### Table of defect formation energy, outward shift of the neighbours and maximum shift of a host atom: phosphorus vacancies in crystals that contain phosphorus

Below are the defect formation energy, outward shift of the neighbours and maximum shift of a host atom of 9 phosphorus vacancies in crystals that contain phosphorus, all calculated in the unnamed code at the PBEsol level.

```
crystal     crystal structure                                     defect  defect formation energy (eV)  mean outward shift of neighbours (Å)  max. shift of a host atom (Å)
Cu2WP2Cl2                   –         P vacancy, sheet, cell of 27 atoms                           1.5                                 -0.07                           0.77
In2SbP                    R3m                P vacancy, cell of 27 atoms                           1.8                                 -0.38                           1.52
Al2In2PN3                  Cm                P vacancy, cell of 31 atoms                           2.2                                 -0.15                           0.44
SrZrNi4P4                C2/m  P vacancy (site 1 of 2), cell of 29 atoms                           2.6                                  0.10                           0.37
AlGa5As3P3                 Pm  P vacancy (site 1 of 3), cell of 23 atoms                           3.0                                 -0.13                           0.57
Ga6AsP5                  P3m1  P vacancy (site 3 of 5), cell of 47 atoms                           3.1                                 -0.16                           0.42
NiMoP                   P-62m  P vacancy (3-fold site), cell of 26 atoms                           3.3                                  0.00                           0.09
Al6Sb3AsP2               Pmm2  P vacancy (site 2 of 2), cell of 47 atoms                           3.8                                 -0.23                           0.38
CaCuP                P6_3/mmc                P vacancy, cell of 23 atoms                           3.9                                  0.12                           0.12
```

At the extremes of maximum shift of a host atom stand the P vacancy in In2SbP with 1.52 Å and the P vacancy in NiMoP with 0.09 Å. Where the defect formation energy is higher, the maximum shift of a host atom tends to be smaller. The P vacancy in Ga6AsP5 goes against this: its defect formation energy is higher than that of the P vacancy in SrZrNi4P4 (3.1 eV against 2.6 eV), yet its maximum shift of a host atom is larger (0.42 Å against 0.37 Å). The energies given are those of neutral defects, taking atoms from or giving them to the pure elements.